### Summary: minimum direct gaps of crystals that contain zirconium

I calculated the minimum direct gaps of 7 crystals that contain zirconium with LDA, using FLEUR, and the values are collected below. The calculations start from structures previously relaxed with PBEsol. The mean atomic mass is taken from the formula and is not an output of the calculations.

\begin{tabular}{lrrr}
\hline
crystal & structure & mean atomic mass (u) & minimum direct gap (eV) \\
\hline
ZrC & zinc blende & 51.6 & 0.5 \\
Y2ZrPbO6 & R32 & 57.2 & 1.9 \\
Ba2ZrO4 & I4/mmm & 61.4 & 3.1 \\
ZrHf4O10 & C2/m & 64.3 & 3.5 \\
ZrO2 & P4\_2/mnm & 41.1 & 3.5 \\
SrZrO3 & Imma & 45.4 & 3.6 \\
ZrHf3O8 & P-42m & 62.9 & 4.4 \\
\hline
\end{tabular}

The largest minimum direct gap I found is that of ZrHf3O8 (4.4 eV). The smallest minimum direct gap is that of ZrC (0.5 eV). In this table I see no clear relation between the mean atomic mass and the minimum direct gap.